Comparison of density and mean nearest-neighbour distance across crystals that contain oxygen

For 16 crystals that contain oxygen, the density and mean nearest-neighbour distance were calculated with PBEsol, using GPAW, and the results are collected in the following table. It should be kept in mind that the mean atomic mass depends only on the formula and is not a computed result.

| crystal | density (g/cm³) | mean nearest-neighbour distance (Å) | mean atomic mass (u) |
|---|---|---|---|
| Ag2H2SO (Pm) | 5.3 | 1.5448 | 44.30 |
| SiO2 (Fddd) | 2.4 | 1.6244 | 20.03 |
| Ba3Si6N4O9 (P3) | 4.2 | 1.7933 | 35.48 |
| Mg4SiSnO8 (F-43m) | 4.2 | 1.8757 | 26.57 |
| HfWO5 (Pmm2) | 7.4 | 1.8840 | 63.19 |
| TaAlO4 (P-42_1m) | 7.1 | 1.8948 | 45.32 |
| WO3 (R-3c) | 7.0 | 1.9006 | 57.96 |
| AlGa3O6 (R3) | 5.7 | 1.9283 | 33.21 |
| CaZrCo2O6 (R32) | 5.9 | 1.9380 | 34.52 |
| ZrTiO4 (C2) | 4.4 | 1.9384 | 33.85 |
| HfTiO4 (P2_12_12) | 7.2 | 1.9597 | 48.39 |
| ZnAg2O4 (I4_1/a) | 7.2 | 2.0034 | 49.30 |
| CrO2 (fluorite) | 5.5 | 2.0172 | 28.00 |
| Ta2CuAgO6 (R32) | 9.1 | 2.0255 | 62.93 |
| Zn2SnO3 (I-4m2) | 6.0 | 2.0336 | 49.58 |
| HfSnPb2O6 (P4/m) | 9.9 | 2.1754 | 80.76 |

Of the crystals listed, HfSnPb2O6 has the highest density (9.9 g/cm³), while SiO2 has the lowest density (2.4 g/cm³). A tendency can be seen in the table: where the mean atomic mass is higher, the density is usually higher too. If Ba3Si6N4O9 is compared with CrO2, the tendency is seen to be reversed. The mean atomic mass of Ba3Si6N4O9 (35.48 u) is higher than that of CrO2 (28.00 u), whereas its density (4.2 g/cm³) is lower than that of CrO2 (5.5 g/cm³). That Ba3Si6N4O9 is less dense than CrO2 follows from the volumes per atom, 14.11 Å³ and 8.42 Å³. The larger volume of Ba3Si6N4O9 outweighs the effect of its heavier atoms.